Calculated change in volume per atom and distance to the site's neighbours of point defects in crystals that contain zinc

The table below lists the change in volume per atom and distance to the site's neighbours of 14 point defects in crystals that contain zinc, as calculated with PBEsol in VASP.

| crystal | crystal structure | defect | change in volume (%) | mean distance to neighbours (Å) |
|---|---|---|---|---|
| ZnS | P6_3mc | 6.25% In | 2.9 | 2.566 |
| ZnCdC2O6 | R-3 | 25% Ga | 4.9 | 1.763 |
| ZrZn2Al | P4/mmm | 25% Cd | 2.1 | 2.894 |
| ZnO | I4/mmm | 6.25% Fe, −0.8% biaxial strain in the (001) plane | 0.3 | 2.115 |
| MgZnSi2O6 | R3 | Bi-doped, cell of 40 atoms | 7.7 | 2.330 |
| Zn | fcc | Bi-doped, cell of 27 atoms | 6.0 | 2.883 |
| MgZn2Cd3Te6 | P3m1 | Bi-doped, cell of 36 atoms | 0.3 | 2.811 |
| MgZn2O3 | Cmc2_1 | 5.56% N | 0.4 | 1.989 |
| ZnAg2SnTe4 | I-4 | Sb-doped, cell of 32 atoms | 0.6 | 2.877 |
| ZnSiSb2 | R3m | Sn-doped, cell of 52 atoms | 0.9 | 2.864 |
| ZnCdTe2 | R3m | Al-doped, −3% biaxial strain in the (0001) plane, cell of 28 atoms | 1.2 | 2.650 |
| Mg3Zn4Se4S3 | Imm2 | 12.5% P | -1.0 | 2.330 |
| Mg4Zn3O7 | R3m | 25% Ag | 4.8 | 2.434 |
| Zn3SeS2 | P3m1 | 25% N | -4.5 | 2.286 |

No tendency linking the change in volume per atom to the distance to the site's neighbours could be identified from these data. The 5 crystals that contain oxygen have a mean distance to the site's neighbours of 2.126 Å, against 2.685 Å for the rest.